For 16 crystals that contain oxygen, we calculated the volume per atom, density and band gap with PBEsol, using VASP, and the results are collected in the table below.

```
crystal            volume per atom (Å³)  density (g/cm³)  band gap (eV)
K2W3O9 (P-3m1)                    12.56             7.30            0.0
HfTaGeO6 (Imm2)                   10.16             9.59            0.0
CsKBi2O6 (Fm-3m)                  15.63             7.29            0.0
Au4PBrO4 (C2/m)                   16.29             9.81            0.0
Nb6SiC2O3 (C2)                    11.93             7.63            0.0
TiAl2BiO6 (R3)                    10.30             6.56            0.0
AlGaAg2O4 (P-6m2)                 11.44             6.83            1.0
Hf2SiGeO8 (Pmmm)                  10.69             7.58            1.6
MgAgPO4 (Cmcm)                    11.09             4.86            1.8
Mg2HfSnO6 (I4/m)                  11.95             6.14            2.2
Zr2HfTiO8 (P-4m2)                 10.68             6.95            2.3
NbSbO4 (Pnna)                     13.54             5.70            2.5
LaYGa2O6 (Fm-3m)                  11.24             6.84            3.0
SrGa2Ge2O8 (P-3)                  15.19             4.21            3.0
Ba2ZrSnO6 (I4/m)                  14.30             6.74            4.1
NaLi7O4 (Cm)                       8.95             2.10            4.3
```

There is a broad tendency for the band gap to be smaller in crystals whose density is higher. The trend does not hold for Hf2SiGeO8 and TiAl2BiO6. Although the density of Hf2SiGeO8, 7.58 g/cm³, is higher than that of TiAl2BiO6, 6.56 g/cm³, its band gap is larger, at 1.6 eV against 0.0 eV. The density of AlGaAg2O4 (6.83 g/cm³) is close to that of LaYGa2O6 (6.84 g/cm³), whereas their band gap is clearly different (1.0 eV and 3.0 eV).